### Calculated band gap, ionisation energy and electron affinity for sheets that contain tellurium

For 9 sheets that contain tellurium I computed the band gap, ionisation energy and electron affinity with PBE+D3(BJ) in PySCF, and the results are collected in the table below.

| crystal | form | band gap (eV) | ionisation energy (eV) | electron affinity (eV) |
|---|---|---|---|---|
| Bi2Te3 | parallel, Te over a deeper Te | 0.50 | 4.2 | 3.7 |
| InTe | single layer | 1.57 | 5.5 | 3.9 |
| Sb2Te3 | single layer | 0.77 | 4.9 | 4.2 |
| Bi2Sb4Te6Se3 | single layer | 0.80 | 5.1 | 4.3 |
| BiSb3Te4Se2 | single layer | 0.73 | 5.0 | 4.3 |
| Bi5SbTe9 | 2 layers | 0.54 | 5.0 | 4.4 |
| Bi2Sb2Te5Se | 2 layers | 0.42 | 4.9 | 4.5 |
| InBiTeSe2 | single layer | 0.47 | 5.3 | 4.8 |
| Sb2TeSe2 | 2 layers | 0.41 | 5.3 | 4.9 |

Looking at the band gap, the extremes are InTe at 1.57 eV and Sb2TeSe2 at 0.41 eV. There is a general tendency for the electron affinity to be smaller where the band gap is larger, with some exceptions. The trend breaks for Bi2Sb4Te6Se3 relative to Bi2Te3, where a larger band gap (0.80 eV rather than 0.50 eV) comes with an electron affinity that is larger, namely 4.3 eV rather than 3.7 eV. Splitting the table, the 6 crystals that contain bismuth come to a mean band gap of 0.58 eV, and the others to 0.92 eV.